Calculated lattice parameter a and density of crystals with the spinel structure

The 19 crystals with the spinel structure in the table below were treated with MACE-MPA-0 in MACE, and their calculated lattice parameter a and density are listed.

| crystal | a (Å) | density (g/cm³) |
|---|---|---|
| In2HgS4 | 11.030 | 5.5 |
| Al2CdSe4 | 10.937 | 4.9 |
| ZnIn2S4 | 10.721 | 4.6 |
| ZnCr2Se4 | 10.600 | 5.4 |
| ZnAl2S4 | 10.099 | 3.2 |
| ZnCr2S4 | 10.058 | 3.9 |
| Cr2FeS4 | 9.920 | 3.9 |
| Na2WO4 | 9.285 | 4.9 |
| CdRh2O4 | 8.913 | 7.2 |
| MnRh2O4 | 8.735 | 6.5 |
| ZnRh2O4 | 8.649 | 6.9 |
| MgFe2O4 | 8.603 | 4.2 |
| MnCr2O4 | 8.602 | 4.7 |
| Cr2FeO4 | 8.546 | 4.8 |
| ZnCr2O4 | 8.469 | 5.1 |
| LiTi2O4 | 8.443 | 3.7 |
| TiCu2O4 | 8.439 | 5.3 |
| Cr2NiO4 | 8.431 | 5.0 |
| Co2CuO4 | 8.176 | 6.0 |

The highest density in the table is that of CdRh2O4 (7.2 g/cm³), and the lowest is that of ZnAl2S4 (3.2 g/cm³). The lattice parameter a gives no useful indication of the density for the crystals listed here. Averaged over the 3 crystals that contain rhodium, the density is 6.9 g/cm³. For the other crystals the mean is 4.7 g/cm³. In the series ZnCr2O4 5.1 g/cm³, ZnCr2S4 3.9 g/cm³, ZnCr2Se4 5.4 g/cm³, in which a single element is replaced by the next one down its group, the density does not change monotonically. Although their lattice parameters a are nearly equal, at 8.649 Å for ZnRh2O4 and 8.546 Å for Cr2FeO4, the two crystals differ markedly in density: 6.9 g/cm³ against 4.8 g/cm³.